Table of change in volume per atom and distance to the site's neighbours for yttrium-doped crystals

Below are the change in volume per atom and distance to the site's neighbours of 12 yttrium-doped crystals. All values come from r2SCAN calculations run in the unnamed code.

| crystal | crystal structure | defect | change in volume (%) | mean distance to neighbours (Å) |
|---|---|---|---|---|
| ScAlIn2O6 | R3 | Y-doped, cell of 40 atoms | 3.848 | 2.2223 |
| CuScO2 | P6_3/mmc | Y-doped, cell of 32 atoms | 2.529 | 2.2323 |
| MgO2 | Pa-3 | Y-doped, cell of 48 atoms | 2.965 | 2.2454 |
| Sc2O3 | C2/m | Y-doped, cell of 45 atoms | 1.426 | 2.2545 |
| BaCaW2O8 | I-4 | Y-doped, cell of 48 atoms | -1.194 | 2.4343 |
| SrSiO3 | cubic perovskite | Y-doped, cell of 40 atoms | 1.718 | 2.5401 |
| Hf4BiAsP2 | P-6m2 | Y-doped, cell of 32 atoms | 1.427 | 2.6780 |
| Ba5Ta4O15 | P-3m1 | Y-doped, cell of 24 atoms | -2.092 | 2.7735 |
| Au5Sn | R32 | Y-doped, cell of 24 atoms | 0.800 | 2.9872 |
| Sc9ZrIn2 | P4/mmm | Y-doped, cell of 24 atoms | 1.286 | 3.2610 |
| Th3Na | Cu3Au type | Y-doped, cell of 32 atoms | 0.482 | 3.5557 |
| AcBa3 | P6_3/mmc | Y-doped, cell of 24 atoms | -3.040 | 4.1575 |

Of all the crystals listed, Y-doped ScAlIn2O6 has the largest change in volume per atom at 3.848 %, while Y-doped AcBa3 has the smallest at -3.040 %. Broadly speaking, the crystals whose change in volume per atom is larger are the ones whose distance to the site's neighbours is smaller.

For Y-doped Sc9ZrIn2 against Y-doped BaCaW2O8 it works the other way: the larger change in volume per atom belongs to Y-doped Sc9ZrIn2 (1.286 % against -1.194 %), but the distance to the site's neighbours of Y-doped Sc9ZrIn2 is larger (3.2610 Å against 2.4343 Å). The mean change in volume per atom is -2.109 % for the group of 3 crystals that contain barium, against 1.831 % outside that group.